We calculated the mean nearest-neighbour distance and maximum zone-centre phonon frequency without LO shift of 12 crystals that contain lanthanum with PBEsol, using VASP, and collected the results in the table below.

```
crystal             mean nearest-neighbour distance (Å)  max. phonon at Γ, no LO shift (cm⁻¹)
LaTl (CsCl type)                                   3.39                                  76.1
La2H2C (I-4m2)                                     2.39                                1229.1
LaAgTeO (P3m1)                                     2.43                                 335.8
K2LaAgCl6 (Fm-3m)                                  2.88                                 299.0
LaLuSc2O6 (R3)                                     2.10                                 655.9
La3Zn (Cu3Au type)                                 3.43                                  87.7
LaRu2P2 (I4/mmm)                                   2.49                                 388.6
LaAl2Ag (P4/nmm)                                   2.99                                 243.3
LaYAl2O6 (I-42m)                                   1.99                                 760.4
LaPd3 (Cu3Au type)                                 2.93                                 160.3
KLaC2O6 (Cm)                                       1.54                                1626.8
La2MgGeO6 (R-3)                                    2.01                                 707.3
```

The calculations placed KLaC2O6 at the top of the range in maximum zone-centre phonon frequency without LO shift, with 1626.8 cm⁻¹, and LaTl at the bottom, with 76.1 cm⁻¹. The maximum zone-centre phonon frequency without LO shift tended to fall as the mean nearest-neighbour distance rose. The comparison of La2H2C with La2MgGeO6 ran counter to this: a mean nearest-neighbour distance of 2.39 Å against 2.01 Å came with a maximum zone-centre phonon frequency without LO shift of 1229.1 cm⁻¹ against 707.3 cm⁻¹, so the maximum zone-centre phonon frequency without LO shift of La2H2C was higher. Calculations of this kind did not establish whether all of these crystals can be made, and some exist only on paper.